Below, 14 crystals of space group Cc are listed together with their density and mean nearest-neighbour distance, which were obtained from SevenNet-l3i5 calculations in SevenNet. Unlike the other columns, the mean atomic mass follows directly from the formula.

| crystal | mean atomic mass (u) | density (g/cm³) | mean nearest-neighbour distance (Å) |
|---|---|---|---|
| GeCN2O | 26 | 4.3 | 1.512 |
| SiGeN2O | 29 | 3.7 | 1.705 |
| TiSiN2O | 24 | 2.8 | 1.720 |
| Si3Ge3N8 | 30 | 4.2 | 1.766 |
| SiGe3O8 | 31 | 5.6 | 1.844 |
| Al2InN3 | 35 | 4.8 | 1.941 |
| Ga3P2N | 48 | 4.6 | 2.113 |
| ZrHf3N2 | 109 | 11.5 | 2.240 |
| AgHgAsS3 | 80 | 5.6 | 2.375 |
| CdSiAsP | 62 | 4.4 | 2.385 |
| Al3GaSb4 | 80 | 4.4 | 2.688 |
| GaSbTe3 | 115 | 5.3 | 2.705 |
| InSbTe3 | 124 | 5.3 | 2.845 |
| BiSbTe3 | 143 | 6.7 | 2.925 |

Of all entries, BiSbTe3 has the largest mean nearest-neighbour distance, at 2.925 Å, while GeCN2O has the smallest, at 1.512 Å. Crystals with a larger mean nearest-neighbour distance tend to have a higher mean atomic mass as well. One exception is given by CdSiAsP, whose mean nearest-neighbour distance (2.385 Å) is larger than that of ZrHf3N2 (2.240 Å) while its mean atomic mass (62 u) is lower than that of ZrHf3N2 (109 u). Some of these crystals exist only on paper, and calculations of this kind do not show whether all of them can be made.